**Results for films with (10-10) faces: density of states near the Fermi level, surface energy and work function**

The table lists the density of states near the Fermi level, surface energy and work function of 16 films with (10-10) faces, calculated with LDA in VASP.

| crystal | crystal structure | film | DOS within 0.2 eV of the Fermi level (states/eV per atom) | surface energy (J/m²) | work function (eV) |
|---|---|---|---|---|---|
| BaMg2(10-10) | P6_3/mmc | 11.2 Å | 0.94 | 0.6 | 2.6 |
| Ag2F(10-10) | CdI2 type | 10.0 Å | 0.11 | 0.9 | 5.2 |
| CoAgSb2(10-10) | P-3m1 | 3.5 Å | 1.15 | 0.9 | 4.9 |
| PdSb(10-10) | NiAs type | 7.0 Å | 0.81 | 1.0 | 4.9 |
| TiS(10-10) | NiAs type | 5.5 Å | 0.66 | 1.3 | 4.2 |
| YMgGa(10-10) | P-62m | 6.2 Å | 1.05 | 1.5 | 3.2 |
| InNi(10-10) | P6/mmm | 10.4 Å | 0.70 | 1.7 | 4.6 |
| MoP(10-10) | NiAs type | 11.0 Å | 0.50 | 1.8 | 5.0 |
| ZrN(10-10) | NiAs type | 8.2 Å | 0.39 | 2.5 | 3.6 |
| NbN(10-10) | NiAs type | 10.2 Å | 0.51 | 2.8 | 4.0 |
| RbC8(10-10) | P6/mmm | 8.5 Å | 0.55 | 3.1 | 3.3 |
| ZrTiN2(10-10) | R-3m | 5.3 Å | 0.60 | 3.2 | 4.0 |
| TaVC2(10-10) | R-3m | 3.5 Å | 0.59 | 3.2 | 4.3 |
| Ta2Nb2BC(10-10) | P-3m1 | 10.8 Å | 0.72 | 3.5 | 3.7 |
| Ru(10-10) | hcp | 11.6 Å | 1.12 | 3.6 | 5.2 |
| CoRe3(10-10) | P6_3/mmc | 9.2 Å | 0.89 | 3.7 | 5.0 |

Sorting the crystals by work function leaves the surface energy without any clear order, so the two appear unrelated in this set.